Calculated formation energy and effective electron mass of crystals that contain lithium

The table lists the formation energy and effective electron mass of 7 crystals that contain lithium, which we calculate with PBE in VASP.

| crystal | structure | formation energy (eV/atom) | electron mass (mₑ) |
|---|---|---|---|
| Li3SiC2 | Imm2 | 0.28 | 0.857 |
| Na5LiF6 | C2/m | -2.74 | 0.597 |
| LiCdF3 | cubic perovskite | -2.11 | 0.499 |
| RbLi6BiO6 | R-3m | -1.71 | 0.474 |
| Li4AlGa2InO8 | C2 | -2.11 | 0.430 |
| KLi2AuO2 | Imm2 | -1.00 | 0.358 |
| Ba2NaLiSb2 | P-62m | -0.88 | 0.265 |

The effective electron mass does not follow the formation energy in any clear way in this set. Li3SiC2 has the highest formation energy in the table, 0.28 eV/atom, and Na5LiF6 has the lowest formation energy, -2.74 eV/atom.